Listed here are 12 crystals that contain titanium together with their elastic constant C44 and minimum optical phonon frequency, which were obtained from PBEsol calculations in the unnamed code.

| crystal | C44 (GPa) | min. optical phonon at Γ (cm⁻¹) |
|---|---|---|
| Ti2NbPt (Heusler) | 65.45 | 167.8 |
| TiMnIrGe (F-43m) | 105.03 | 201.6 |
| SrHfTi2O6 (P4/mmm) | 36.41 | -139.7 |
| Ti5NbC3 (P31m) | 9.39 | 206.0 |
| Ti2Al2NiCu2Pt (P-4m2) | 106.02 | 68.0 |
| TiNb2Si2 (P4/mbm) | 150.49 | 137.4 |
| TiPtMo2 (P4_2/mmc) | 57.79 | 58.9 |
| Ti3Nb3Bi2 (R32) | 46.66 | 69.5 |
| HfTiSi (P4/nmm) | 95.18 | 108.3 |
| TiNb2Ru3 (P-3m1) | 25.42 | 72.3 |
| TiCrSiC3 (P3m1) | 5.42 | 81.8 |
| Ti3Al3C5 (P6_3/mmc) | 173.11 | 74.8 |

Here the elastic constant C44 and the minimum optical phonon frequency appear to be largely unrelated. Among these crystals, Ti3Al3C5 has the highest elastic constant C44, 173.11 GPa, and TiCrSiC3 the lowest elastic constant C44, 5.42 GPa.

Imaginary phonon frequencies appear in this table with a negative sign. Any such value means that the structure is unstable in this form. Whether each of these crystals can actually be made is not shown by such calculations. Some are known only on paper.